Surface energy and mean nearest-neighbour distance for a set of films that contain indium

We report here the surface energy and mean nearest-neighbour distance of 9 films that contain indium, each calculated with PBE in VASP.

```json
[
  {"crystal": "GaIn2N3(100)", "crystal structure": "I-4m2", "film": "3.4 Å", "surface energy (J/m²)": 0.81, "mean nearest-neighbour distance (Å)": 1.97},
  {"crystal": "GaInN2(10-10)", "crystal structure": "R-3m", "film": "3.7 Å", "surface energy (J/m²)": 1.39, "mean nearest-neighbour distance (Å)": 2.04},
  {"crystal": "Sc2AlIn2N5(010)", "crystal structure": "Imm2", "film": "9.1 Å", "surface energy (J/m²)": 0.85, "mean nearest-neighbour distance (Å)": 2.18},
  {"crystal": "ZnAlInS4(11-20)", "crystal structure": "R3m", "film": "5.9 Å", "surface energy (J/m²)": 0.35, "mean nearest-neighbour distance (Å)": 2.33},
  {"crystal": "InCuSeS(010)", "crystal structure": "Cc", "film": "8.1 Å", "surface energy (J/m²)": 0.34, "mean nearest-neighbour distance (Å)": 2.36},
  {"crystal": "Al2GaIn2As5(11-20)", "crystal structure": "R3m", "film": "8.4 Å", "surface energy (J/m²)": 0.51, "mean nearest-neighbour distance (Å)": 2.52},
  {"crystal": "InAuTeSe(11-20)", "crystal structure": "R3m", "film": "9.1 Å", "surface energy (J/m²)": 0.11, "mean nearest-neighbour distance (Å)": 2.62},
  {"crystal": "In6Sb5P(10-10)", "crystal structure": "P-3m1", "film": "3.7 Å", "surface energy (J/m²)": 0.34, "mean nearest-neighbour distance (Å)": 2.95},
  {"crystal": "Ga2In3(100)", "crystal structure": "I4/mmm", "film": "6.9 Å", "surface energy (J/m²)": 0.36, "mean nearest-neighbour distance (Å)": 3.02}
]
```

At 1.39 J/m², the surface energy of GaInN2(10-10) is the highest in the table. That of InAuTeSe(11-20), 0.11 J/m², is the lowest. A higher surface energy mostly goes together with a smaller mean nearest-neighbour distance. One departure from this trend involves Ga2In3(100) and InCuSeS(010): although the surface energy of Ga2In3(100) is higher (0.36 J/m² versus 0.34 J/m²), its mean nearest-neighbour distance, 3.02 Å, is larger than that of InCuSeS(010), 2.36 Å. In Al2GaIn2As5(11-20) and ZnAlInS4(11-20) we find one more exception: Al2GaIn2As5(11-20) has the higher surface energy (0.51 J/m² vs. 0.35 J/m²), while its mean nearest-neighbour distance is larger (2.52 Å vs. 2.33 Å). A mean surface energy of 1.02 J/m² is found for the 3 crystals that contain nitrogen, and one of 0.34 J/m² for all others.